The following values of mean nearest-neighbour distance and effective electron mass were obtained by calculation for 6 crystals that contain lead. All calculations used SCAN+rVV10 as implemented in VASP.

| crystal | structure | mean nearest-neighbour distance (Å) | electron mass (mₑ) |
|---|---|---|---|
| TaPb2BiO6 | Pmm2 | 2.080 | 0.55 |
| Pb2SeS | P-4m2 | 2.863 | 0.43 |
| ScTaPb2O6 | Pmm2 | 2.042 | 0.33 |
| SrPbO2 | Pmc2_1 | 2.389 | 0.33 |
| CaSn2PbO6 | P4/mmm | 2.184 | 0.27 |
| MgPb2S3 | Immm | 2.734 | 0.26 |

The effective electron mass does not follow the mean nearest-neighbour distance in any evident way here. The largest effective electron mass in the table is that of TaPb2BiO6, at 0.55 mₑ, and the smallest is that of MgPb2S3, at 0.26 mₑ.